Table of maximum gap near the Fermi level and defect formation energy for point defects in crystals that contain scandium

For 14 point defects in crystals that contain scandium I computed the maximum gap near the Fermi level and defect formation energy with PBEsol. The calculations were carried out in GPAW, and the table summarizes the results.

```
crystal     crystal structure                                                                         defect  max. gap near the Fermi level (eV)  defect formation energy (eV)
ScInCdO4                  R3m                                                   Cd vacancy, cell of 27 atoms                                 1.5                           5.4
ScAlN2                   C2/m                                                   Sc vacancy, cell of 31 atoms                                 1.3                           9.1
YSc2In2N5                R-3m                                            In-on-Sc antisite, cell of 30 atoms                                 1.7                           4.5
Sc3Al2N5                 C2/m                              Al-on-Sc antisite (site 1 of 2), cell of 30 atoms                                 0.7                           1.6
ScIn2Cu3O6               C2/m                                              In interstitial, cell of 37 atoms                                 0.9                           2.5
YSc2AlO6                   Cm                              Al-on-Sc antisite (site 2 of 2), cell of 30 atoms                                 3.9                           1.8
Sc3In2N5                 C2/m                              In-on-Sc antisite (site 2 of 2), cell of 30 atoms                                 1.5                           4.5
ScAlInN3                 P3m1  Sc-on-Al antisite, −1.5% biaxial strain in the (0001) plane, cell of 24 atoms                                 1.3                          -1.3
ScInN2                   P3m1                                            Sc-on-In antisite, cell of 36 atoms                                 1.7                          -3.6
Sc4AlN5                  C2/m                                     Sc vacancy (site 1 of 2), cell of 29 atoms                                 0.6                           9.5
ScAlCu2O4                C2/m                                            Sc-on-Al antisite, cell of 32 atoms                                 2.1                          -1.4
ScAl2InO6                  R3                                                   In vacancy, cell of 39 atoms                                 3.3                           8.2
YSc2Al3N6                C2/m                                             Y-on-Sc antisite, cell of 36 atoms                                 0.9                           1.1
Y2ScInN4                  R3m                               In-on-Y antisite (site 1 of 2), cell of 32 atoms                                 1.1                           4.1
```

Across this set, the defect formation energy does not follow the maximum gap near the Fermi level in any clear way. The defect formation energy ranges from -3.6 eV for the Sc-on-In antisite in ScInN2 to 9.5 eV for the Sc vacancy in Sc4AlN5.